Listed here are 10 crystals that contain sodium together with their band gaps. The calculations used revPBE+D3(BJ) as implemented in CP2K. The structures used here had earlier been relaxed with PBE. Mean atomic masses come straight from the formulas, not from the calculations.

| crystal | mean atomic mass (u) | band gap (eV) |
|---|---|---|
| NaBiSe2 (Fd-3m) | 97.5 | 1.4 |
| Na2Te (antifluorite) | 57.9 | 2.2 |
| Na4Bi3SbSe8 (R-3m) | 92.0 | 1.2 |
| KNaGeF6 (F-43m) | 27.6 | 5.7 |
| NaHO (Cmcm) | 13.3 | 3.0 |
| Na2BiSbSe4 (Imma) | 86.6 | 1.0 |
| Na4BiSb3Se8 (R-3m) | 81.1 | 1.0 |
| NaBiS2 (Fdd2) | 74.0 | 1.2 |
| NaSbSe2 (Fd-3m) | 75.7 | 1.0 |
| K4NaAgCl6 (Cmmm) | 41.7 | 2.9 |

As a rule, the entries with a higher mean atomic mass are those with a smaller band gap. The trend does not hold for NaBiSe2 and NaSbSe2. Although the mean atomic mass of NaBiSe2 is higher (97.5 u versus 75.7 u), its band gap is larger (1.4 eV versus 1.0 eV). Another case runs against the tendency. The mean atomic mass of Na4Bi3SbSe8 (92.0 u) is higher than that of Na4BiSb3Se8 (81.1 u), whereas the band gap of Na4Bi3SbSe8 (1.2 eV) is larger than the band gap of Na4BiSb3Se8 (1.0 eV).